## Results for films that contain barium, surface energy and mean nearest-neighbour distance

The table below lists the surface energy and mean nearest-neighbour distance of 7 films that contain barium, all calculated with PET-OMat-S in UPET 0.3.1.

| crystal | crystal structure | film | surface energy (J/m²) | mean nearest-neighbour distance (Å) |
|---|---|---|---|---|
| BaCeO3(001) | Pnma | 9.3 Å | 0.7 | 2.29 |
| BaHfAs2(11-20) | R-3m | 4.0 Å | 0.5 | 2.79 |
| Ba4In2Te2S5(100) | P4/mbm | 8.5 Å | 0.3 | 2.76 |
| BaSnF6(11-20) | R-3 | 7.6 Å | 0.2 | 2.10 |
| BaSi(100) | Cmcm | 9.9 Å | 0.6 | 2.90 |
| BaNa9(11-20) | P-6m2 | 7.8 Å | 0.2 | 3.64 |
| BaSrSi4(100) | I-4m2 | 6.7 Å | 0.7 | 2.63 |

In this table the surface energy and the mean nearest-neighbour distance show no clear relation to each other.